For each of 6 crystals of space group I4/mmm, the table shows the net spin moment per atom, volume per atom and density. These figures were computed with LDA, using CP2K.

```
crystal,net moment per atom (μB),volume per atom (Å³),density (g/cm³)
MnCd2O4,0.00,10.98,7.429
MnSi2,0.30,11.23,5.478
CaCo2P2,0.22,13.30,5.492
Na2MnF4,0.00,13.49,3.112
LaCo2As2,0.34,16.31,8.280
CsMn2P2,0.72,19.84,5.100
```

The net spin moment per atom mostly follows the volume per atom. A larger volume per atom usually comes with a larger net spin moment per atom. Compare Na2MnF4 with MnSi2. With 13.49 Å³ against 11.23 Å³, Na2MnF4 has the larger volume per atom. Its net spin moment per atom, however, is smaller, at 0.00 μB against 0.30 μB.